# Computed minimum direct gaps for a set of crystals of space group Pmm2

We compute the minimum direct gaps of 10 crystals of space group Pmm2 with HSE06@PBE, using GPAW 26.7.0, and collect the results in the table below. The geometries stem from an earlier relaxation at the PBEsol level. Unlike the other columns, the mean atomic mass is not a calculated result. It follows from the formula alone. These calculations do not show whether all of these crystals can be made, and some of them exist only on paper.

| crystal | mean atomic mass (u) | minimum direct gap (eV) |
|---|---|---|
| Al5BAs6 | 49.60 | 1.599 |
| Al2GaInP4 | 45.30 | 2.321 |
| MgGa2GeN4 | 36.55 | 2.388 |
| BNO2 | 14.20 | 2.512 |
| Zr2ZnPbS6 | 64.74 | 2.842 |
| BC2N | 12.21 | 3.107 |
| K2TaNbO6 | 44.80 | 3.869 |
| Li2TaNbO6 | 38.37 | 3.973 |
| Na2TaNbO6 | 41.58 | 4.047 |
| BaZr2SnO6 | 53.45 | 4.209 |

We find no clear trend linking the mean atomic mass to the minimum direct gap across these crystals. With almost equal mean atomic mass, 45.30 u for Al2GaInP4 and 44.80 u for K2TaNbO6, the two crystals still differ clearly in minimum direct gap: 2.321 eV against 3.869 eV. The largest minimum direct gap belongs to BaZr2SnO6 (4.209 eV) and the smallest minimum direct gap to Al5BAs6 (1.599 eV). For the 5 entries that contain oxygen, the average minimum direct gap comes to 3.722 eV, while the remaining entries average 2.451 eV.